# Point defects in crystals that contain potassium: substitution energy and gap between filled and empty levels

The table lists the substitution energy and gap between filled and empty levels of 9 point defects in crystals that contain potassium, calculated with PBE in VASP 6.6.1.

| crystal | crystal structure | defect | substitution energy (eV) | gap between filled and empty levels (eV) |
|---|---|---|---|---|
| CsKGaAgF6 | F-43m | Rb-doped, cell of 40 atoms | −0.06 | 2.34 |
| KAuCl4 | P2_1/c | Pt-doped, cell of 24 atoms | 0.28 | 0.00 |
| KZnF3 | cubic perovskite | Cd-doped, cell of 40 atoms | 0.72 | 3.50 |
| K2GeAs2 | Ibam | Sn-doped, cell of 30 atoms | 1.15 | 0.34 |
| K2PH4N | Pm | Rb-doped, cell of 32 atoms | 0.03 | 2.01 |
| K2TaNbO6 | R3m | Zr-doped, cell of 40 atoms | 0.24 | 0.00 |
| KNbO3 | R3m | W-doped, cell of 35 atoms | 2.27 | 0.00 |
| K2NaCl3 | P-3m1 | Pb-doped, cell of 24 atoms | 3.29 | 0.54 |
| KFeTe2 | C2/c | Ni-doped, +3% biaxial strain in the (010) plane, cell of 32 atoms | 0.30 | 0.11 |

Knowing the substitution energy of a crystal in this table says little about its gap between filled and empty levels. All defects here are neutral. Energies are given for atom exchange with the pure elements.